Crystals of space group R-3m that contain oxygen, with elastic constant C33, formation energy and elastic constant C13

For each of 11 crystals of space group R-3m that contain oxygen, elastic constant C33, formation energy and elastic constant C13 are given. These were obtained with SevenNet-l3i5, run in SevenNet.

| crystal | C33 (GPa) | formation energy (eV/atom) | C13 (GPa) |
|---|---|---|---|
| Zr2CO | 265.88 | -1.77 | 136 |
| Hf2CO | 259.61 | -1.79 | 132 |
| Nb2CO | 261.66 | -1.03 | 98 |
| CuScO2 | 369.60 | -2.38 | 97 |
| Mg4Zn3O7 | 286.70 | -2.10 | 91 |
| LaTaSe2O2 | 212.12 | -1.71 | 90 |
| GaAgO2 | 389.13 | -1.24 | 81 |
| Mg3ZnO4 | 283.29 | -2.35 | 77 |
| LiCu3O2 | 89.48 | -0.75 | 75 |
| NbAlO2 | 675.75 | -1.87 | 69 |
| TlCu3O2 | 74.67 | -0.47 | 43 |

A tendency is seen: as the formation energy rises, the elastic constant C33 mostly falls. The trend is not followed by GaAgO2 and Hf2CO. The formation energy of GaAgO2 is higher (-1.24 eV/atom, against -1.79 eV/atom for Hf2CO), while the elastic constant C33 of GaAgO2, at 389.13 GPa, is higher than the 259.61 GPa of Hf2CO. The tendency is also broken by Nb2CO and LaTaSe2O2. The formation energy of Nb2CO is higher than that of LaTaSe2O2 (-1.03 eV/atom compared with -1.71 eV/atom), yet Nb2CO shows a higher elastic constant C33 (261.66 GPa compared with 212.12 GPa).